Calculations with PBE in VASP 6.6.1 gave the volumes per atom shown here. The set covers 11 crystals of space group P4/mmm that contain lead. Mean atomic mass comes from the formula, not from the calculations.

| crystal | mean atomic mass (u) | volume per atom (Å³) |
|---|---|---|
| NaYPb4 | 157 | 51.07 |
| Zn2Pb3 | 150 | 42.75 |
| Pb4TeSe3 | 149 | 31.51 |
| NdPbI4 | 143 | 40.37 |
| PbAs | 141 | 26.05 |
| PbSe2 | 122 | 32.38 |
| Zn2PbF | 89 | 19.94 |
| Fe2PbO | 84 | 16.05 |
| TaPbO4 | 75 | 11.94 |
| K4PbS3 | 57 | 35.88 |
| Fe3PbO4 | 55 | 11.34 |

In most cases, where the volume per atom is larger, the mean atomic mass is higher. Not all pairs follow the trend. K4PbS3 has a larger volume per atom than PbAs (35.88 Å³ vs. 26.05 Å³). Its mean atomic mass is lower, though: 57 u vs. 141 u. Group 1: the 3 crystals that contain oxygen, mean volume per atom 13.11 Å³. Group 2: all others, mean volume per atom 34.99 Å³.